I computed volume per atom and formation energy for 8 crystals that contain boron with LDA, using CP2K 2026.2. The results are in the table.

\begin{tabular}{lrr}
\hline
crystal & volume per atom (Å³) & formation energy (eV/atom) \\
\hline
Al2InBAs4 (R3m) & 21.3 & -0.096 \\
In4B2As3P3 (Cm) & 20.7 & -0.025 \\
ScB5As6 (Amm2) & 15.3 & 0.450 \\
ScIn2BN4 (Cm) & 12.2 & -0.617 \\
B3PN2 (P-6m2) & 11.1 & -0.247 \\
B3AsO6 (C2) & 10.4 & -2.306 \\
InB7N8 (Imm2) & 10.0 & -0.744 \\
ScB7N8 (Pmm2) & 9.3 & -0.996 \\
\hline
\end{tabular}

The volume per atom and the formation energy tend to rise together in this table. One exception: Al2InBAs4 has a larger volume per atom than ScB5As6, 21.3 Å³ against 15.3 Å³, but its formation energy is lower, −0.096 eV/atom against 0.450 eV/atom.